## Crystals of space group Pmm2: effective hole mass, effective electron mass and band gap

This table covers 9 crystals of space group Pmm2. It gives their effective hole mass, effective electron mass and band gap, calculated with r2SCAN+D3(BJ). The program was VASP.

| crystal | hole mass (mₑ) | electron mass (mₑ) | band gap (eV) |
|---|---|---|---|
| ZnSn7O8 | 2.320 | 0.41 | 0.839 |
| Si3SnC4 | 0.605 | 0.29 | 1.200 |
| GaB7P8 | 0.331 | 0.34 | 0.323 |
| MgSn3O4 | 0.588 | 0.41 | 0.572 |
| AlB7As8 | 0.378 | 0.33 | 0.523 |
| Si3PbC4 | 0.661 | 0.30 | 1.127 |
| ZnSn3O4 | 0.532 | 0.47 | 0.579 |
| WMo3Se2S6 | 0.767 | 0.56 | 0.940 |
| Al4B4PN7 | 1.099 | 0.59 | 1.837 |

The band gap ranges from 0.323 eV for GaB7P8 to 1.837 eV for Al4B4PN7. The effective hole mass and the band gap tend to rise together. A larger effective hole mass usually comes with a larger band gap. Compare ZnSn7O8 and Si3SnC4. The effective hole mass of ZnSn7O8 is larger: 2.320 mₑ against 0.605 mₑ. But its band gap is smaller: 0.839 eV against 1.200 eV.